This table records the density of states near the Fermi level and substitution energy obtained for 10 boron-doped crystals that contain germanium. All values were calculated with PBEsol in GPAW 26.7.0.

\begin{tabular}{lrrrr}
\hline
crystal & crystal structure & defect & DOS within 0.4 eV of the Fermi level (states/eV per atom) & substitution energy (eV) \\
\hline
SnGeSiC & R3m & B-doped, cell of 28 atoms & 0.102 & -0.9 \\
Ge3Sn2C & P3m1 & B-doped, cell of 24 atoms & 0.133 & -1.4 \\
Ge & R-3 & B-doped, cell of 32 atoms & 0.141 & 1.1 \\
SiGe7 & R3 & B-doped, cell of 32 atoms & 0.168 & 0.6 \\
Si5Ge3C2 & R3m & B-doped, cell of 30 atoms & 0.148 & -1.4 \\
SiGe6C & P3m1 & B-doped, cell of 32 atoms & 0.118 & 0.2 \\
Si3Ge2C & Cm & B-doped, cell of 36 atoms & 0.131 & -1.0 \\
GeC & rock salt & B-doped, cell of 32 atoms & 0.351 & -0.3 \\
Si5GeC4 & Cm & B-doped, cell of 30 atoms & 0.068 & 0.1 \\
Si2Ge7Sn & R3m & B-doped, cell of 30 atoms & 0.101 & 0.9 \\
\hline
\end{tabular}

- The calculated density of states near the Fermi level was highest for B-doped GeC (0.351 states/eV per atom) and lowest for B-doped Si5GeC4 (0.068 states/eV per atom).
- The substitution energy showed no clear dependence on density of states near the Fermi level across the table.
- The density of states near the Fermi level of B-doped SnGeSiC (0.102 states/eV per atom) was close to that of B-doped Si2Ge7Sn (0.101 states/eV per atom). Their substitution energy, however, was clearly different, at -0.9 eV and 0.9 eV.
- Averaged over the 7 crystals that contain silicon, the density of states near the Fermi level was 0.119 states/eV per atom. For the remaining crystals the mean was 0.208 states/eV per atom.

The defects were neutral, and their energies were for atoms exchanged with the pure elements.